The table lists the minimum optical phonon frequency, elastic constant C11 and elastic constant C12 of 11 crystals with the Heusler structure. All values come from calculations with PBEsol in the unnamed code.

| crystal | min. optical phonon at Γ (cm⁻¹) | C11 (GPa) | C12 (GPa) |
|---|---|---|---|
| AlRu2Mo | 149 | 358.5 | 218.15 |
| Ta2ZnMo | 118 | 230.4 | 195.65 |
| ZnFeCo2 | 220 | 249.0 | 184.94 |
| TaWMo2 | 166 | 486.0 | 170.47 |
| Al2CoAu | 108 | 173.0 | 161.09 |
| AgPd2Sn | 121 | 158.4 | 154.39 |
| FeCo2Pb | 150 | 184.6 | 150.00 |
| Al2CoCu | 159 | 203.3 | 141.18 |
| Al2CoAg | 130 | 174.8 | 134.98 |
| NiCu2Pb | 113 | 112.2 | 131.48 |
| HfVMn2 | 227 | 381.2 | 109.78 |

- As a rule, the minimum optical phonon frequency is higher where the elastic constant C11 is higher, with some exceptions.
- One exception involves AlRu2Mo and Al2CoCu. The elastic constant C11 of AlRu2Mo (358.5 GPa) exceeds that of Al2CoCu (203.3 GPa), while its minimum optical phonon frequency (149 cm⁻¹) is lower than that of Al2CoCu (159 cm⁻¹).
- The minimum optical phonon frequency drops steadily along Al2CoCu 159 cm⁻¹, Al2CoAg 130 cm⁻¹, Al2CoAu 108 cm⁻¹, where a single element descends its group.